The maximum shift of a host atom, density of states near the Fermi level and defect formation energy shown here were calculated for 10 point defects in crystals that contain selenium with VASP 6.6.1 at the PBEsol level.

| crystal | crystal structure | defect | max. shift of a host atom (Å) | DOS within 0.4 eV of the Fermi level (states/eV per atom) | defect formation energy (eV) |
|---|---|---|---|---|---|
| Cd2SeS | R-3m | H interstitial, cell of 29 atoms | 0.339 | 0.08 | 0.46 |
| AlGa2InSe6 | R3 | Ga interstitial, cell of 31 atoms | 1.866 | 0.13 | -0.23 |
| GeSb2Se4 | R-3m | Se vacancy (next to 3 Ge and 3 Se), cell of 27 atoms | 0.850 | 0.36 | 0.58 |
| PdSbSe | P2_13 | N interstitial, cell of 25 atoms | 0.343 | 0.41 | 2.75 |
| ZnCuSe2 | R3m | Se vacancy (next to 3 Cu and 1 Zn), cell of 27 atoms | 0.607 | 0.42 | 1.51 |
| Cr2Se3 | R-3 | Cr vacancy (site 3 of 3), cell of 29 atoms | 0.197 | 0.45 | 0.50 |
| YSe | rock salt | Y vacancy, cell of 31 atoms | 0.059 | 0.46 | -2.75 |
| CuSe2 | Pnnm | Cu-on-Se antisite, cell of 24 atoms | 0.231 | 0.48 | 1.47 |
| NiSe | R3m | Se vacancy, cell of 29 atoms | 0.128 | 0.59 | 2.19 |
| KNi2Se2 | I4/mmm | Ni vacancy, cell of 24 atoms | 0.044 | 1.02 | 0.37 |

In general, the maximum shift of a host atom decreases as the density of states near the Fermi level increases, though not in every case. The Se vacancy in GeSb2Se4 and the H interstitial in Cd2SeS go against this. The Se vacancy in GeSb2Se4 has the higher density of states near the Fermi level (0.36 states/eV per atom against 0.08 states/eV per atom), yet its maximum shift of a host atom, 0.850 Å, is larger than that of the H interstitial in Cd2SeS, 0.339 Å. No crystal in the table exceeds the density of states near the Fermi level of the Ni vacancy in KNi2Se2, 1.02 states/eV per atom, and none falls below that of the H interstitial in Cd2SeS, 0.08 states/eV per atom. The energies refer to neutral defects and to atoms taken from or returned to the pure elements.